### Calculated minimum direct gaps for crystals of space group P-3m1

This page collects 13 crystals of space group P-3m1 together with their minimum direct gaps, which we calculated with PBE using FLEUR. Structure relaxation was done separately with PBE+D3(BJ) before the calculations shown here. The mean atomic mass is included for reference and is fixed by the formula, not by any calculation.

```
crystal   minimum direct gap (eV)  mean atomic mass (u)
In2SeS                       0.56                    85
Sn2Se3S                      0.86                    84
Pt2SnS6                      1.07                    78
Sn3Se2S4                     1.14                    71
Al2Se3                       1.15                    58
Ga2SeS                       1.21                    63
WMoSe4                       1.32                    99
MoSeS                        1.59                    69
HfSnS4                       1.62                    71
Hf3SnS8                      1.63                    76
ZrSnO4                       2.32                    46
HfSnO4                       2.34                    60
Al2SeS                       2.36                    41
```

The largest minimum direct gap in the table belongs to Al2SeS (2.36 eV), and the smallest to In2SeS (0.56 eV). The minimum direct gap and the mean atomic mass broadly move in opposite directions here, with a larger minimum direct gap typically paired with a lower mean atomic mass.

The tendency does not hold for Hf3SnS8 and Al2Se3. Although the minimum direct gap of Hf3SnS8 is larger (1.63 eV against 1.15 eV), its mean atomic mass is higher than that of Al2Se3 (76 u against 58 u). A clean trend appears in the series Al2SeS 2.36 eV, Ga2SeS 1.21 eV, In2SeS 0.56 eV: as one element is exchanged for the next one down its group, the minimum direct gap goes down at each step. For the 8 crystals that contain selenium, the minimum direct gap averages 1.27 eV, whereas the other crystals come to 1.80 eV on average.